# Effective electron mass and volume per atom computed for crystals that contain oxygen

Below are effective electron mass and volume per atom of 20 crystals that contain oxygen. All values were calculated with PBEsol using the unnamed plane-wave code.

```json
[
  {"crystal": "Ga2O3", "structure": "Pna2_1", "electron mass (mₑ)": 0.23, "volume per atom (Å³)": 10.216},
  {"crystal": "Li2BiPO6", "structure": "R3", "electron mass (mₑ)": 0.54, "volume per atom (Å³)": 10.273},
  {"crystal": "Li2NbSbO6", "structure": "R-3", "electron mass (mₑ)": 0.73, "volume per atom (Å³)": 10.504},
  {"crystal": "TaGaO4", "structure": "P2/c", "electron mass (mₑ)": 0.90, "volume per atom (Å³)": 10.607},
  {"crystal": "HfO2", "structure": "fluorite", "electron mass (mₑ)": 0.80, "volume per atom (Å³)": 10.693},
  {"crystal": "YGaO3", "structure": "R-3c", "electron mass (mₑ)": 0.52, "volume per atom (Å³)": 10.912},
  {"crystal": "CdRh2O4", "structure": "spinel", "electron mass (mₑ)": 0.50, "volume per atom (Å³)": 11.991},
  {"crystal": "MgHfO3", "structure": "I4/mcm", "electron mass (mₑ)": 0.32, "volume per atom (Å³)": 12.164},
  {"crystal": "Y5In3O12", "structure": "P1", "electron mass (mₑ)": 0.41, "volume per atom (Å³)": 13.196},
  {"crystal": "Sr3Zr2TiO9", "structure": "Cmmm", "electron mass (mₑ)": 0.64, "volume per atom (Å³)": 13.349},
  {"crystal": "Zr3HfO8", "structure": "C222", "electron mass (mₑ)": 0.62, "volume per atom (Å³)": 14.125},
  {"crystal": "ZrHfSn2O6", "structure": "R3m", "electron mass (mₑ)": 0.40, "volume per atom (Å³)": 14.333},
  {"crystal": "LaSbO4", "structure": "Pbcn", "electron mass (mₑ)": 0.55, "volume per atom (Å³)": 14.979},
  {"crystal": "La2LuAlO6", "structure": "Pm", "electron mass (mₑ)": 0.56, "volume per atom (Å³)": 15.695},
  {"crystal": "YCuSeO", "structure": "P4/nmm", "electron mass (mₑ)": 0.23, "volume per atom (Å³)": 15.832},
  {"crystal": "HfMoO5", "structure": "Pmc2_1", "electron mass (mₑ)": 2.19, "volume per atom (Å³)": 17.415},
  {"crystal": "SnPb5O8", "structure": "P4_22_12", "electron mass (mₑ)": 0.36, "volume per atom (Å³)": 18.022},
  {"crystal": "TaSbO5", "structure": "I4mm", "electron mass (mₑ)": 0.94, "volume per atom (Å³)": 18.463},
  {"crystal": "HfSiO4", "structure": "P-3m1", "electron mass (mₑ)": 0.81, "volume per atom (Å³)": 22.318},
  {"crystal": "RbScSeO", "structure": "Pmm2", "electron mass (mₑ)": 0.42, "volume per atom (Å³)": 26.142}
]
```

No clear relation between effective electron mass and volume per atom appears in this table. The effective electron mass barely differs between HfO2 (0.80 mₑ) and HfSiO4 (0.81 mₑ). The volume per atom does: 10.693 Å³ against 22.318 Å³.